The table gives calculated values of the volume per atom and density for 10 crystals that contain arsenic. The calculations were done in MACE 0.3.16 with MACE-MPA-0. The mean atomic mass does not come from the calculations, since it is fixed by the chemical formula.

```
crystal,mean atomic mass (u),volume per atom (Å³),density (g/cm³)
Ta4SbAs3O16 (P2),55.26,13.948,6.6
CaZnAsI (Pmm2),76.82,34.863,3.7
BaPd2As2 (I4/mmm),100.00,21.656,7.7
Na2LiGaAs2 (Cmce),45.41,21.300,3.5
GaInAs2 (Pmc2_1),83.60,26.782,5.2
AlIn5As6 (Cm),87.55,28.523,5.1
Bi3As5Te6 (Pm),126.22,30.502,6.9
TbInAs (P-6m2),116.22,24.228,8.0
Mg2In3As3 (P4mm),77.23,22.838,5.6
In5As4P (I-4m2),90.48,29.055,5.2
```

As a rough trend, the mean atomic mass is higher for crystals whose density is higher. Ta4SbAs3O16 departs from this tendency: its density is higher than that of AlIn5As6 (6.6 g/cm³ against 5.1 g/cm³), yet its mean atomic mass is lower (55.26 u against 87.55 u). Although the atoms of AlIn5As6 are heavier, it is the less dense of the two because they take up more room, with a volume per atom of 28.523 Å³ compared with 13.948 Å³ for Ta4SbAs3O16. Density is the mean atomic mass divided by the volume per atom, so the larger volume explains the result. TbInAs has the highest density in the table (8.0 g/cm³), while the lowest density belongs to Na2LiGaAs2 (3.5 g/cm³).

It should be kept in mind that these calculations cannot tell whether every one of these crystals can be made. Some of them exist only on paper.